Below you find the band gaps for 15 crystals that contain indium. The numbers are calculated values. We used r2SCAN in GPAW 26.7.0. The mean atomic mass is not a calculated result. It follows from the formula.

| crystal | structure | mean atomic mass (u) | band gap (eV) |
|---|---|---|---|
| ScAl2InN4 | P2/m | 33.7 | 2.297 |
| Al3In2BN6 | Cm | 33.8 | 2.017 |
| Al5InN6 | P3m1 | 27.8 | 1.860 |
| Zr2InAgO6 | I-42m | 50.1 | 1.581 |
| ScInCdSe4 | P222 | 84.0 | 1.553 |
| Al3InSb3As | Cm | 79.5 | 0.739 |
| AlGa2In2As5 | Cm | 77.1 | 0.708 |
| In4As3P | Pmm2 | 89.4 | 0.276 |
| In2Cu3Sn | Amm2 | 89.8 | 0.000 |
| In2GeS4 | I-4m2 | 61.5 | 0.000 |
| CaIn3 | Cu3Au type | 96.1 | 0.000 |
| In5Ag4Sn3 | Cm | 113.5 | 0.000 |
| In3B5As8 | Pm | 62.4 | 0.000 |
| GaIn2Te3 | Immm | 113.7 | 0.000 |
| InAg3 | P-3m1 | 109.6 | 0.000 |

In most cases a higher mean atomic mass goes with a smaller band gap. Take ScInCdSe4 and In2GeS4. The mean atomic mass of ScInCdSe4 is higher, 84.0 u against 61.5 u. But its band gap is larger, 1.553 eV against 0.000 eV. Among the crystals that contain nitrogen, 3 in all, the mean band gap is 2.058 eV. Among the others it is 0.405 eV.

One caution: whether all of these crystals can actually be made is not something these calculations show. Some exist only on paper.